**Calculated Fermi velocity and density of states near the Fermi level of crystals of two elements**

Using PBE+SOC in FLEUR, we obtained the Fermi velocity and density of states near the Fermi level of 8 crystals of two elements. The table shows them. Structural relaxation was done separately, with PBE. Mean atomic masses are taken from the formula alone.

| crystal | mean Fermi velocity (×10⁵ m/s) | mean atomic mass (u) | DOS within 0.2 eV of the Fermi level (states/eV per atom) |
|---|---|---|---|
| LiPb (CsCl type) | 10.98 | 107 | 0.4 |
| InPd (CsCl type) | 9.30 | 111 | 0.4 |
| TiN (rock salt) | 7.05 | 31 | 0.4 |
| In2Cu (I4/mmm) | 11.06 | 98 | 0.4 |
| VC (rock salt) | 4.64 | 31 | 0.6 |
| InRh (CsCl type) | 3.76 | 109 | 0.6 |
| LaCu2 (P6/mmm) | 5.11 | 89 | 0.7 |
| PtRu3 (Cu3Au type) | 5.34 | 125 | 1.1 |

For Fermi velocity, In2Cu stands at the top with 11.06 ×10⁵ m/s. InRh stands at the bottom with 3.76 ×10⁵ m/s. A trend links the two properties. When the Fermi velocity is higher, the density of states near the Fermi level is usually lower. Compare PtRu3 with InRh. The Fermi velocity of PtRu3 is higher, at 5.34 ×10⁵ m/s against 3.76 ×10⁵ m/s. But its density of states near the Fermi level is higher, at 1.1 states/eV per atom against 0.6 states/eV per atom.